**Crystals of three elements: calculated density and volume per atom**

Listed are 16 crystals of three elements with their density and volume per atom, as calculated by PBEsol in VASP 6.6.1. Unlike the other values, the mean atomic mass was not calculated but taken from the formula.

```
crystal   structure  density (g/cm³)  mean atomic mass (u)  volume per atom (Å³)
CdSnTe2        R-3m             6.96                   122                  29.0
Sr2PbSe3      P-3m1             5.81                   103                  29.5
PbSnS2       Pmc2_1             6.65                    98                  24.3
SrPd2As2     I4/mmm             7.70                    90                  19.4
Sn4SeS3        P2_1             5.62                    81                  24.0
Rh3GaC        Pm-3m            10.16                    78                  12.8
KSi2Sb3       P-3m1             4.84                    77                  26.4
Sr2SeS         R-3m             4.21                    72                  28.3
KLuO2          R-3m             6.78                    62                  15.1
ZnWO4          P2/c             7.91                    52                  11.0
LaAl2Si2      P-3m1             3.89                    50                  21.3
BeCd2O3        Amm2             6.82                    47                  11.4
LiTiCl5      P4/mmm             2.56                    33                  21.5
YPO4       I4_1/amd             4.30                    31                  11.8
Sc3AlN4       P-43m             3.41                    27                  13.2
AlBO3          R-3c             3.59                    17                   7.9
```

A general tendency is seen: as the volume per atom becomes larger, the mean atomic mass mostly becomes higher too. An exception is seen for LiTiCl5 and Rh3GaC: LiTiCl5 has the larger volume per atom of the two (21.5 Å³ against 12.8 Å³), yet its mean atomic mass is lower (33 u against 78 u). The largest volume per atom in the table is found for Sr2PbSe3 (29.5 Å³), the smallest for AlBO3 (7.9 Å³).